Point defects in crystals that contain germanium, calculated change in volume per atom and distance to the site's neighbours

We calculated the change in volume per atom and distance to the site's neighbours of 10 point defects in crystals that contain germanium with r2SCAN, using the unnamed code. The results are collected in the table.

| crystal | crystal structure | defect | change in volume (%) | mean distance to neighbours (Å) |
|---|---|---|---|---|
| Sr2GeO4 | Ama2 | Ba-doped, cell of 28 atoms | 2.038 | 2.545 |
| Ge7Sn | Amm2 | 3.57% As | 1.008 | 2.551 |
| Si7Ge | Cm | 1.59% Al | 0.372 | 2.429 |
| Sc2GeTe2Se2 | Imm2 | 10% As | 0.266 | 2.693 |
| Si3Ge5Pb2 | I-4m2 | 4% P | -0.086 | 2.531 |
| HfWGeC | R3m | N-doped, cell of 28 atoms | -0.221 | 2.227 |
| Ge4Te3S | Cm | 12.5% Ga | -0.766 | 2.541 |
| Cu2GeSe3 | Imm2 | S-doped, cell of 30 atoms | -1.067 | 2.260 |
| Si7Ge4Sn | Cm | 14.3% P | -1.121 | 2.372 |
| SiGe6Sn | P3m1 | B-doped, cell of 32 atoms | -2.702 | 2.196 |

Crystals with a larger change in volume per atom mostly had a larger distance to the site's neighbours as well, though not in every case. An exception to this was found in Ba-doped Sr2GeO4 compared with Sc2GeTe2Se2 with 10% As: 2.038 % against 0.266 % for the change in volume per atom, which is larger for Ba-doped Sr2GeO4, but 2.545 Å against 2.693 Å for the distance to the site's neighbours, which is smaller for Ba-doped Sr2GeO4. Of the crystals in the table, Sc2GeTe2Se2 with 10% As had the largest distance to the site's neighbours (2.693 Å) and B-doped SiGe6Sn the smallest distance to the site's neighbours (2.196 Å).